The electron affinity, ionisation energy and minimum direct gap given here for 11 films with (10-10) faces come from PBE calculations in PySCF 2.15.1. Structures had been relaxed with PBEsol before these calculations.

| crystal | crystal structure | film | electron affinity (eV) | ionisation energy (eV) | minimum direct gap (eV) |
|---|---|---|---|---|---|
| K2HgAs(10-10) | P6_3/mmc | 9.0 Å | 2.2 | 2.339 | 0.296 |
| Sn3Te2Se(10-10) | P-3m1 | 7.6 Å | 4.1 | 4.465 | 0.494 |
| GaSb(10-10) | – | 11 Å, Sb at the surface | 4.0 | 4.375 | 0.661 |
| Cd3Te2S(10-10) | – | 12 Å, S at the surface | 4.3 | 5.455 | 1.147 |
| Zn3TeSe2(10-10) | – | 10 Å, Te at the surface | 3.5 | 4.750 | 1.220 |
| Cd3Te2Se(10-10) | – | 12 Å, Se at the surface | 4.2 | 5.450 | 1.287 |
| CdTe(10-10) | – | 12 Å, Te at the surface | 3.8 | 5.235 | 1.410 |
| BP(10-10) | wurtzite | 11.0 Å | 4.5 | 5.106 | 1.596 |
| GaP(10-10) | wurtzite | 6.6 Å | 3.9 | 5.414 | 1.684 |
| ZnSe(10-10) | – | 10 Å, Se at the surface | 3.7 | 5.542 | 1.834 |
| AlN(10-10) | wurtzite | 8.1 Å | 2.9 | 5.609 | 2.746 |

Where the ionisation energy is higher, the minimum direct gap is mostly larger as well. Cd3Te2S(10-10) and BP(10-10) run against the tendency. Cd3Te2S(10-10) has the higher ionisation energy, 5.455 eV against 5.106 eV, yet the smaller minimum direct gap, 1.147 eV against 1.596 eV.